The table holds calculated mean nearest-neighbour distance, electron affinity, ionisation energy and band gap. It covers 11 films that contain barium. The calculations used r2SCAN in the unnamed code.

| crystal | crystal structure | film | mean nearest-neighbour distance (Å) | electron affinity (eV) | ionisation energy (eV) | band gap (eV) |
|---|---|---|---|---|---|---|
| BaZrO3(100) | I4/mcm | 9.0 Å | 2.1521 | 2.031 | 6.108 | 4.077 |
| BaMg2As2(11-20) | P-3m1 | 6.7 Å | 2.7601 | 2.901 | 3.918 | 1.017 |
| Ba3P4(010) | Fdd2 | 18.3 Å | 2.6498 | 2.250 | 2.868 | 0.618 |
| Ba2Cu2O3(100) | – | 13 Å, Ba at the surface | 1.9797 | 1.373 | 3.485 | 2.112 |
| BaNaP(10-10) | P-62m | 13.6 Å | 3.0432 | 1.497 | 2.380 | 0.883 |
| BaSe(110) | rock salt | 6.9 Å | 3.2535 | 2.206 | 3.654 | 1.448 |
| BaSrBiCl(110) | P4/mmm | 6.6 Å | 3.2519 | 2.356 | 3.411 | 1.055 |
| Ba3MoO6(010) | C2/m | 6.0 Å | 2.1103 | 1.411 | 4.342 | 2.931 |
| Ba2YNbO6(110) | Fm-3m | 6.0 Å | 2.1108 | 2.430 | 5.191 | 2.761 |
| Ba2MgAs2(100) | Cmc2_1 | 6.8 Å | 2.8484 | 2.907 | 3.205 | 0.298 |
| BaNiO3(11-20) | P6_3mc | 5.6 Å | 1.9994 | 3.237 | 4.714 | 1.478 |

The band gap ranges from 0.298 eV for Ba2MgAs2(100) to 4.077 eV for BaZrO3(100). In most cases a higher ionisation energy goes with a larger band gap. This is a tendency, not a law.

An exception: BaMg2As2(11-20) has a higher ionisation energy than Ba2Cu2O3(100) (3.918 eV against 3.485 eV). Its band gap is smaller all the same (1.017 eV against 2.112 eV). Split the table. The 5 crystals that contain oxygen average 2.672 eV in band gap. The others average 0.886 eV.